## Crystals of space group R-3m and their calculated density of states near the Fermi level, Fermi velocity and mean nearest-neighbour distance

Listed below are the calculated density of states near the Fermi level, Fermi velocity and mean nearest-neighbour distance of 6 crystals of space group R-3m. The calculations were done with MS0 in VASP 6.6.1.

| crystal | DOS within 0.2 eV of the Fermi level (states/eV per atom) | mean Fermi velocity (×10⁵ m/s) | mean nearest-neighbour distance (Å) |
|---|---|---|---|
| LuZrN2 | 0.230 | 8.46 | 2.309 |
| YZrN2 | 0.231 | 8.43 | 2.332 |
| LaZrN2 | 0.257 | 7.55 | 2.373 |
| GaIr | 0.554 | 6.82 | 2.603 |
| Lu2C | 0.600 | 2.03 | 2.402 |
| Y2C | 0.692 | 1.99 | 2.492 |

Looking down the table, one sees that the mean nearest-neighbour distance mostly runs opposite to the Fermi velocity: crystals with a higher Fermi velocity usually have a smaller mean nearest-neighbour distance. The trend does not hold for GaIr and Lu2C. Although GaIr has the higher Fermi velocity of the two (6.82 ×10⁵ m/s against 2.03 ×10⁵ m/s), its mean nearest-neighbour distance is larger than that of Lu2C (2.603 Å against 2.402 Å).